For 12 crystals of two elements, we calculated the density of states near the Fermi level and volume per atom with PBE+D3 as implemented in Quantum ESPRESSO 7.5. The mean atomic mass follows from the formula alone and does not come from the calculations.

| crystal | mean atomic mass (u) | DOS within 0.2 eV of the Fermi level (states/eV per atom) | volume per atom (Å³) |
|---|---|---|---|
| Au3As (Cu3Au type) | 166 | 0.35 | 17.63 |
| HgTe (NiAs type) | 164 | 0.48 | 28.37 |
| BiI2 (I4/mmm) | 154 | 0.62 | 35.29 |
| LaI2 (I4/mmm) | 131 | 0.39 | 35.84 |
| SbI2 (I4/mmm) | 125 | 0.56 | 33.94 |
| Sn5C3 (P-43m) | 79 | 0.24 | 20.69 |
| LuSi2 (P6/mmm) | 77 | 0.55 | 17.71 |
| Zn3As2 (Pn-3m) | 69 | 0.19 | 20.15 |
| Cu3As (Cu3Au type) | 66 | 0.29 | 12.51 |
| CdO (rock salt) | 64 | 0.04 | 13.33 |
| Mg2Sn (antifluorite) | 56 | 0.08 | 25.56 |
| Zn3P2 (Pn-3m) | 52 | 0.11 | 17.81 |

In most cases, the crystals with the higher mean atomic mass also have the higher density of states near the Fermi level. The tendency does not hold for Au3As and SbI2. Although Au3As has a higher mean atomic mass, 166 u compared with 125 u, its density of states near the Fermi level of 0.35 states/eV per atom is lower than the 0.56 states/eV per atom of SbI2. The density of states near the Fermi level is highest for BiI2 and lowest for CdO. Separating the 3 crystals that contain iodine from the rest gives mean density of states near the Fermi level values of 0.52 states/eV per atom and 0.26 states/eV per atom, respectively.